### Log entry, crystals that contain zinc: minimum direct gap and volume per atom

This table holds the minimum direct gap and volume per atom for 8 crystals that contain zinc. None of it is measured: the numbers were computed with revPBE+D3(BJ), using CP2K 2026.2.

```
crystal,minimum direct gap (eV),volume per atom (Å³)
ZnAl2O4 (spinel),4.2,9.457
Mg3ZnO4 (R-3m),3.2,9.562
ZnGa2O4 (spinel),2.6,10.671
ZnF2 (fluorite),4.2,10.888
ZnS (wurtzite),2.3,19.217
Zn5TeSe4 (I-4m2),1.2,23.473
Zn2HgTe2Se (I-4m2),0.3,28.106
K4ZnAsP (R3m),1.2,34.511
```

The volume per atom ranges from 9.457 Å³ for ZnAl2O4 up to 34.511 Å³ for K4ZnAsP. On the whole, the volume per atom goes down as the minimum direct gap goes up. Expect some exceptions. An exception to watch for is ZnF2. Its minimum direct gap of 4.2 eV is above the 3.2 eV of Mg3ZnO4, and still its volume per atom (10.888 Å³) is larger than that of Mg3ZnO4 (9.562 Å³). For the 3 entries that contain oxygen, the mean volume per atom comes to 9.897 Å³. For all other entries it is 23.239 Å³.